Calculated work function and net spin moment per atom for films with (110) faces that contain oxygen

We calculated the work function and net spin moment per atom of 7 films with (110) faces that contain oxygen with r2SCAN, using the unnamed code. The results are listed below. All structures had been relaxed beforehand with PBEsol.

```
crystal	crystal structure	film	work function (eV)	net moment per atom (μB)
Ti3SO5(110)	–	10 Å, S at the surface	6.041	0.02
Ti3SeO5(110)	–	10 Å, Se at the surface	5.650	0.03
NiCuO4(110)	Imma	6.0 Å	6.668	0.17
NbVO4(110)	I4_1md	9.4 Å	5.748	0.33
Eu3Y2O5(110)	–	9 Å, Y at the surface	3.440	2.29
Ce2Eu3O5(110)	–	9 Å, Ce at the surface	2.470	2.46
EuO(110)	rock salt	5.3 Å	2.303	3.50
```

The net spin moment per atom and the work function tend to move in opposite directions: a larger net spin moment per atom usually comes with a smaller work function. NiCuO4(110) and Ti3SO5(110) go against this tendency. NiCuO4(110) has the larger net spin moment per atom (0.17 μB against 0.02 μB), yet its work function is larger: 6.668 eV against 6.041 eV. Of all entries, NiCuO4(110) has the largest work function (6.668 eV) and EuO(110) the smallest work function (2.303 eV).